Collected below are the density, maximum zone-centre phonon frequency without LO shift and lattice parameter c of 8 crystals of space group P-4m2 that contain iridium, obtained from MACE-MPA-0 calculations carried out with MACE 0.3.16.

| crystal | density (g/cm³) | max. phonon at Γ, no LO shift (cm⁻¹) | c (Å) |
|---|---|---|---|
| Al2Co2CuIr | 7.64 | 375.71 | 5.3244 |
| TiNb3Ir8 | 15.94 | 266.77 | 7.2996 |
| TaIr2Mo5 | 13.91 | 211.67 | 5.0470 |
| NbIr2Mo5 | 12.74 | 213.38 | 5.0375 |
| Nb2Co3Ir3 | 14.11 | 219.15 | 7.6154 |
| Al2Ni2CuIr | 7.64 | 366.24 | 5.2434 |
| Al2CuAg2Ir | 7.97 | 289.97 | 5.5068 |
| Al2CuPt2Ir | 11.17 | 303.20 | 5.2927 |

Crystals with a higher density tend to have a lower maximum zone-centre phonon frequency without LO shift. The tendency is not without exceptions. Thus TiNb3Ir8 has a higher density than TaIr2Mo5 (15.94 g/cm³ against 13.91 g/cm³), yet its maximum zone-centre phonon frequency without LO shift is higher: 266.77 cm⁻¹ compared with 211.67 cm⁻¹.